### Values of volume per atom and density for crystals of space group C2/m that contain tellurium

Here 13 crystals of space group C2/m that contain tellurium are listed with volume per atom and density. These values were calculated in GPAW 26.7.0 with PBEsol. The mean atomic mass is not a calculated result. It follows from the formula.

```
crystal     volume per atom (Å³)  density (g/cm³)  mean atomic mass (u)
Ge8TeSe7                  21.950             5.96                    79
Ge7TeSe6                  22.009             5.98                    79
Cd8TeSe7                  22.778             7.20                    99
Cd6Te2Se3S                23.400             7.09                   100
NbTe2                     25.068             7.69                   116
LiFeAgTe2                 25.142             5.63                    85
Pt3SnTe8                  25.468             9.37                   144
Bi2P2Te3                  26.807             7.63                   123
Pb8TeSe7                  28.877             8.40                   146
Sn3Te2Se                  29.276             6.53                   115
Te                        30.955             6.84                   128
Pb4Te3S                   31.097             8.30                   155
Bi4Te3                    33.638             8.59                   174
```

Crystals with a higher mean atomic mass mostly have a larger volume per atom as well. The rule has exceptions. The tendency fails for Pt3SnTe8 and Sn3Te2Se. The mean atomic mass is 144 u for Pt3SnTe8 and 115 u for Sn3Te2Se. The volume per atom is 25.468 Å³ for Pt3SnTe8 and 29.276 Å³ for Sn3Te2Se, so that of Pt3SnTe8 is smaller.